## Table of elastic constant C13, elastic constant C11, formation energy and elastic constant C44 for crystals that contain gallium

For 9 crystals that contain gallium, PBEsol calculations in the unnamed code yield the elastic constant C13, elastic constant C11, formation energy and elastic constant C44 shown in the table.

```
crystal            C13 (GPa)  C11 (GPa)  formation energy (eV/atom)  C44 (GPa)
AlGa2InO6 (P-3m1)     125.50      295.9                      -2.045       99.3
Sc2AlGaO6 (R3)        128.71      357.9                      -3.005       89.8
Ga2O3 (R-3c)          130.78      383.8                      -1.926       81.7
AlGa3PN3 (P3m1)        79.64      257.8                      -0.548       66.2
Be2GaCuS4 (I-42m)      72.28      136.2                      -0.844       66.0
Ga3In2P5 (R3m)         40.03      136.2                      -0.295       36.3
MgGa2Se4 (I-4)         31.03       51.0                      -0.762       29.7
Al2GaBiAs2 (P3m1)      30.42      101.8                      -0.154       26.8
GaCuC2O6 (R-3)         65.58      231.9                      -1.316        9.1
```

In general, where the elastic constant C13 is higher, the formation energy is lower. The trend fails for AlGa3PN3 against GaCuC2O6: AlGa3PN3 leads in elastic constant C13 (79.64 GPa against 65.58 GPa), but its formation energy is higher (-0.548 eV/atom against -1.316 eV/atom). Al2GaBiAs2 tops the table in formation energy with -0.154 eV/atom. Sc2AlGaO6 sits at the bottom with -3.005 eV/atom. Crystals that contain oxygen, 4 in all, average -2.073 eV/atom in formation energy, against -0.521 eV/atom for the remainder.